**Crystals with the zinc-blende structure: calculated transverse speed of sound and volume per atom**

Calculated with PBEsol in GPAW 26.7.0, the transverse speed of sound and volume per atom of 9 crystals with the zinc-blende structure are collected in the table below.

| crystal | transverse speed of sound (km/s) | volume per atom (Å³) |
|---|---|---|
| ZnTe | 2.06 | 27.81 |
| CuI | 1.63 | 26.65 |
| MgS | 2.95 | 22.55 |
| ZnO | 2.62 | 11.78 |
| SiSn | 2.91 | 26.91 |
| GaBi | 1.71 | 31.65 |
| GeC | 5.06 | 12.00 |
| MgTe | 1.75 | 33.32 |
| MgSe | 2.14 | 26.15 |

At the top of the transverse speed of sound range sits GeC with 5.06 km/s. At the bottom is CuI with 1.63 km/s. Transverse speed of sound and volume per atom tend to move in opposite directions here, with some exceptions. Compare ZnTe with CuI. The transverse speed of sound of ZnTe is higher (2.06 km/s against 1.63 km/s), yet its volume per atom (27.81 Å³) is larger than that of CuI (26.65 Å³). Comparing MgS with ZnO gives another exception. The transverse speed of sound is higher for MgS (2.95 km/s, compared with 2.62 km/s for ZnO), yet the volume per atom of MgS is larger (22.55 Å³, compared with 11.78 Å³ for ZnO). Transverse speed of sound decreases at every step of the series MgS 2.95 km/s, MgSe 2.14 km/s, MgTe 1.75 km/s, where a single element moves down its group.